# Table of minimum direct gap and ionisation energy for films with (11-20) faces

Listed below are the calculated minimum direct gap and ionisation energy of 12 films with (11-20) faces. The calculations were done with HSE03 in VASP 6.6.1. All structures were taken from an earlier relaxation with PBEsol.

```
crystal	crystal structure	film	minimum direct gap (eV)	ionisation energy (eV)
AgHF2(11-20)	R-3m	3.7 Å	4.161	7.6
Zn3BeSeS3(11-20)	P3m1	5.6 Å	3.487	6.6
CdPbSeS(11-20)	R3m	4.1 Å	2.815	5.5
Be3CdSeS3(11-20)	R3m	9.0 Å	2.813	5.8
CdS(11-20)	–	8 Å, S at the surface	2.725	6.6
AlInP2(11-20)	R3m	8.0 Å	2.262	5.9
LiScS2(11-20)	P-6m2	17.4 Å	2.046	5.5
Al3As2P(11-20)	P3m1	7.9 Å	1.890	5.8
Ge2SnSe2S(11-20)	P3m1	4.0 Å	1.806	5.1
ScN(11-20)	P6_3/mmc	5.5 Å	1.679	3.6
Be3Si3AsP5(11-20)	–	11 Å, As at the surface	1.391	5.5
GaInAs2(11-20)	R3m	10.4 Å	1.352	5.2
```

In most cases, a larger minimum direct gap goes together with a higher ionisation energy. A comparison of CdPbSeS(11-20) with AlInP2(11-20) runs against this tendency: CdPbSeS(11-20) has a larger minimum direct gap (2.815 eV against 2.262 eV), and yet its ionisation energy, 5.5 eV, is lower than the 5.9 eV of AlInP2(11-20). Among the crystals in the table, AgHF2(11-20) has the highest ionisation energy (7.6 eV) and ScN(11-20) has the lowest ionisation energy (3.6 eV).